## Crystals of two elements: calculated mean nearest-neighbour distance and maximum zone-centre phonon frequency without LO shift

Calculated values of the mean nearest-neighbour distance and maximum zone-centre phonon frequency without LO shift are reported here for 13 crystals of two elements. All calculations were carried out in CP2K at the PBE level.

```
crystal             mean nearest-neighbour distance (Å)  max. phonon at Γ, no LO shift (cm⁻¹)
CaSe (rock salt)                                   2.98                                 172.0
Nb3Sb (Pm-3n)                                      2.73                                 232.0
AlSb (zinc blende)                                 2.70                                 308.1
CdO (zinc blende)                                  2.24                                 312.4
HfS2 (P4_2/nmc)                                    2.52                                 381.5
Si2Sn (I-4m2)                                      2.52                                 427.6
SiGe (P3m1)                                        2.41                                 468.8
FeP2 (Pnnm)                                        2.25                                 477.0
TaC (WC type)                                      2.27                                 496.4
MoC (zinc blende)                                  2.04                                 555.2
MoC (WC type)                                      2.20                                 593.7
LiH (rock salt)                                    2.00                                 606.3
SnO2 (rutile)                                      2.11                                 684.1
```

The maximum zone-centre phonon frequency without LO shift ranges from 172.0 cm⁻¹ for CaSe to 684.1 cm⁻¹ for SnO2. Where the mean nearest-neighbour distance is larger, the maximum zone-centre phonon frequency without LO shift is mostly lower. An exception is found in SiGe and CdO: the mean nearest-neighbour distance of SiGe is larger (2.41 Å against 2.24 Å), yet its maximum zone-centre phonon frequency without LO shift is higher (468.8 cm⁻¹ against 312.4 cm⁻¹). Averaged over the 3 crystals that contain carbon, the maximum zone-centre phonon frequency without LO shift is 548.4 cm⁻¹, while the remaining crystals average 407.0 cm⁻¹.